### Table of lattice parameter a, Young's modulus, elastic constant C12 and elastic constant C11 for crystals with the Heusler structure

Calculated lattice parameter a, Young's modulus, elastic constant C12 and elastic constant C11 for 11 crystals with the Heusler structure. Method: PET-OMat-S. Code: UPET.

\begin{tabular}{lrrrr}
\hline
crystal & a (Å) & Young's modulus (GPa) & C12 (GPa) & C11 (GPa) \\
\hline
Ti2RuMo & 6.2400 & 155.30 & 127.7 & 304.30 \\
Cr2CoRh & 5.8905 & 232.25 & 192.3 & 296.00 \\
Al2NiRu & 5.8901 & 217.91 & 143.1 & 251.07 \\
CuRh2Sn & 6.2117 & 173.76 & 148.7 & 223.14 \\
Al2CoNi & 5.7476 & 173.06 & 144.8 & 192.95 \\
AlCo2Mo & 5.8850 & 121.75 & 173.0 & 189.85 \\
Al2AuPd & 6.2702 & 56.55 & 136.9 & 145.61 \\
KNa2P & 7.2693 & 29.68 & 14.9 & 36.15 \\
KNa2As & 7.4473 & 27.66 & 13.6 & 31.87 \\
KNa2Sb & 7.8102 & 27.57 & 12.8 & 28.03 \\
KNa2Bi & 7.9798 & 23.40 & 11.5 & 23.91 \\
\hline
\end{tabular}

Cr2CoRh has the highest elastic constant C12 in the table, 192.3 GPa. KNa2Bi has the lowest, 11.5 GPa. Where the elastic constant C12 is higher, the lattice parameter a is mostly smaller. Cr2CoRh and Al2CoNi go against this. Elastic constant C12: 192.3 GPa for Cr2CoRh, 144.8 GPa for Al2CoNi. Lattice parameter a: 5.8905 Å for Cr2CoRh, 5.7476 Å for Al2CoNi. So Cr2CoRh has the higher elastic constant C12 but the larger lattice parameter a. A further exception is CuRh2Sn versus Al2NiRu. CuRh2Sn has elastic constant C12 148.7 GPa and lattice parameter a 6.2117 Å. Al2NiRu has elastic constant C12 143.1 GPa and lattice parameter a 5.8901 Å. The higher elastic constant C12 goes with the larger lattice parameter a here too. The 4 crystals that contain potassium average 13.2 GPa in elastic constant C12. The others average 152.4 GPa.